Below are 8 films that contain silicon. For each, mean nearest-neighbour distance and work function were computed with PBE in VASP 6.6.1.

| crystal | crystal structure | film | mean nearest-neighbour distance (Å) | work function (eV) |
|---|---|---|---|---|
| SrCdSi3(100) | I4mm | 4.6 Å | 2.6635 | 3.924 |
| NbMoSi4(100) | Cmmm | 9.2 Å | 2.5948 | 4.107 |
| TiTaSi2(100) | Immm | 7.1 Å | 2.5698 | 4.040 |
| Pd2SiGe(010) | Pmc2_1 | 6.3 Å | 2.4393 | 4.302 |
| TiRuSi(001) | Pnma | 7.2 Å | 2.4305 | 3.629 |
| NiPdSi2(010) | – | 11 Å, Si at the surface | 2.3444 | 4.692 |
| Co2SiGe(001) | P2_1 | 13.6 Å | 2.3115 | 4.465 |
| CoAuSi2(100) | Pmn2_1 | 10.5 Å | 2.3027 | 4.727 |

At the top for mean nearest-neighbour distance stands SrCdSi3(100), with 2.6635 Å. At the bottom stands CoAuSi2(100), with 2.3027 Å. Crystals with a larger work function tend to have a smaller mean nearest-neighbour distance. One exception is NbMoSi4(100). Its work function is larger than that of TiRuSi(001), 4.107 eV against 3.629 eV. Yet its mean nearest-neighbour distance is larger, 2.5948 Å against 2.4305 Å.